# Crystals that contain hafnium: Fermi velocity and degree of spin polarisation near the Fermi level

The table lists 8 crystals that contain hafnium. For each one it gives the Fermi velocity and degree of spin polarisation near the Fermi level. All values were calculated with r2SCAN in VASP. Structure relaxation was a separate step. It used another method, PBEsol.

```
crystal           mean Fermi velocity (×10⁵ m/s)  degree of spin polarisation (%)
HfVSiC (R3m)                               3.731                              9.0
HfFeCoNi (Pmm2)                            2.937                             54.5
HfV (WC type)                              2.453                             42.0
HfCrC (P3m1)                               3.003                             23.8
HfVN2 (Imm2)                               1.843                             65.3
DyZrHf2 (Pmm2)                             2.034                             37.2
HfCoNiRu (F-43m)                           2.648                             53.3
HfCrN2 (P4/mmm)                            6.400                             32.6
```

As a rule, a higher degree of spin polarisation near the Fermi level comes with a lower Fermi velocity. There may be exceptions. Compare HfFeCoNi (degree of spin polarisation near the Fermi level 54.5 %, Fermi velocity 2.937 ×10⁵ m/s) with DyZrHf2 (degree of spin polarisation near the Fermi level 37.2 %, Fermi velocity 2.034 ×10⁵ m/s). HfFeCoNi has the higher degree of spin polarisation near the Fermi level, yet the higher Fermi velocity. HfVN2 has the highest degree of spin polarisation near the Fermi level in the table, with 65.3 %. HfVSiC has the lowest degree of spin polarisation near the Fermi level, with 9.0 %.